The following table reports calculated density, formation energy and mean nearest-neighbour distance for 8 crystals of space group Pm-3m that contain selenium, obtained with r2SCAN in VASP 6.6.1. The mean atomic mass is included for reference and is fixed by the formula, independent of the calculations.

```
crystal   mean atomic mass (u)  density (g/cm³)  formation energy (eV/atom)  mean nearest-neighbour distance (Å)
Ba3GeSe4                100.06             4.85                      -1.644                                3.248
MgPb3Se4                120.22             7.21                      -0.781                                3.026
La4Se3S                 103.08             6.18                      -2.302                                3.026
CaSn3Se4                 89.01             5.45                      -0.890                                3.004
La4SeS3                  91.35             5.79                      -2.394                                2.971
Ca3ZnSe4                 62.69             4.22                      -1.787                                2.911
Al3InSe4                 63.96             4.92                      -0.413                                2.784
Mg4Se3S                  45.77             3.86                      -1.500                                2.700
```

For the majority of entries, a crystal whose mean atomic mass is higher than that of another also has a higher density. This trend is not without exceptions. Ba3GeSe4 has a higher mean atomic mass than CaSn3Se4 (100.06 u against 89.01 u), yet its density is lower (4.85 g/cm³ against 5.45 g/cm³). The lower density of Ba3GeSe4 despite its heavier atoms follows from the room they occupy: the volume per atom is 34.27 Å³, against 27.11 Å³ for CaSn3Se4. As density equals the mean atomic mass divided by the volume per atom, the larger volume outweighs the larger mass. The density ranges from 3.86 g/cm³ for Mg4Se3S to 7.21 g/cm³ for MgPb3Se4.